# Films that contain oxygen and their calculated electron affinity, minimum direct gap and ionisation energy

The table below gives the electron affinity, minimum direct gap and ionisation energy of 12 films that contain oxygen. I calculated all values with HSE03 in VASP 6.6.1. The crystal structures were relaxed beforehand with a different method, PBE.

| crystal | crystal structure | film | electron affinity (eV) | minimum direct gap (eV) | ionisation energy (eV) |
|---|---|---|---|---|---|
| LaAuO2(11-20) | R-3m | 5.8 Å | 1.7 | 2.891 | 4.58 |
| Be3Se2O(11-20) | – | 11 Å, O at the surface | 1.7 | 3.939 | 5.66 |
| ZrO2(100) | – | 9 Å, Zr at the surface | 1.8 | 4.255 | 5.86 |
| HfO2(010) | P2_1/c | 7.8 Å | 1.8 | 2.826 | 4.64 |
| ZrHfO4(010) | Pmmn | 5.4 Å | 1.9 | 3.784 | 5.72 |
| TeO2(010) | P2_12_12_1 | 7.7 Å | 2.7 | 4.068 | 6.63 |
| MgO(110) | rock salt | 4.5 Å | 2.9 | 2.326 | 5.28 |
| ZrTiO4(100) | I-4m2 | 7.8 Å | 3.5 | 4.488 | 7.68 |
| HfTiO4(100) | I-4m2 | 5.9 Å | 3.8 | 4.024 | 7.54 |
| Cu2O(111) | Pn-3m | 7.5 Å | 4.0 | 1.643 | 5.66 |
| SiGeN2O(010) | Cm | 9.0 Å | 4.5 | 2.902 | 7.29 |
| SiO2(0001) | P3_121 | 9.2 Å | 4.5 | 4.982 | 9.44 |

Of the crystals in the table, SiO2(0001) has the largest minimum direct gap (4.982 eV) and Cu2O(111) the smallest (1.643 eV). Where one crystal has a larger minimum direct gap than another, its ionisation energy is in most cases higher too. Compared with Cu2O(111), LaAuO2(11-20) has a larger minimum direct gap, 2.891 eV against 1.643 eV. Its ionisation energy, however, is lower: 4.58 eV for LaAuO2(11-20) and 5.66 eV for Cu2O(111). Although the minimum direct gap is almost equal for LaAuO2(11-20) (2.891 eV) and SiGeN2O(010) (2.902 eV), the ionisation energy is 4.58 eV for LaAuO2(11-20) and 7.29 eV for SiGeN2O(010). Averaged over the 3 crystals that contain zirconium, the minimum direct gap is 4.176 eV. For the rest of the table, the mean is 3.289 eV.